### Minimum direct gaps in crystals that contain antimony

The values in the following table are the minimum direct gaps of 10 crystals that contain antimony. I obtained them from revTPSS calculations carried out in VASP 6.6.1. Before these calculations I relaxed the crystal structures with a different method, PBE. Mean atomic masses are taken from the formula of each crystal. They are not calculated results.

| crystal | minimum direct gap (eV) | mean atomic mass (u) |
|---|---|---|
| AlGa2Sb3 (Imm2) | 0.39 | 89 |
| AlGa2Sb2As (Imm2) | 0.18 | 81 |
| Al4GaSb5 (R3m) | 0.67 | 79 |
| AlGaSbAs (Pm) | 0.16 | 73 |
| Al4Sb3P (Amm2) | 0.47 | 63 |
| Al2SbAs (P-4m2) | 1.18 | 63 |
| AlGaSbP (Pm) | 0.30 | 62 |
| Al7Sb3As4 (R3m) | 0.75 | 61 |
| B4Sb3P (P-43m) | 0.79 | 55 |
| AlSbO4 (P3_121) | 2.90 | 35 |

The minimum direct gap ranges from 0.16 eV for AlGaSbAs to 2.90 eV for AlSbO4. Where one crystal has a larger minimum direct gap than another, its mean atomic mass is usually lower.

The mean atomic mass of AlGa2Sb3 is higher than that of AlGaSbAs (89 u against 73 u), even though AlGa2Sb3 has the larger minimum direct gap (0.39 eV against 0.16 eV). I also find the tendency broken by Al4GaSb5 and AlGaSbP. The minimum direct gap of Al4GaSb5 is larger, 0.67 eV compared with 0.30 eV for AlGaSbP, but its mean atomic mass is higher, at 79 u against 62 u. I compared the 5 crystals that contain gallium with the remainder. Their mean minimum direct gap is 0.34 eV, that of the others 1.22 eV.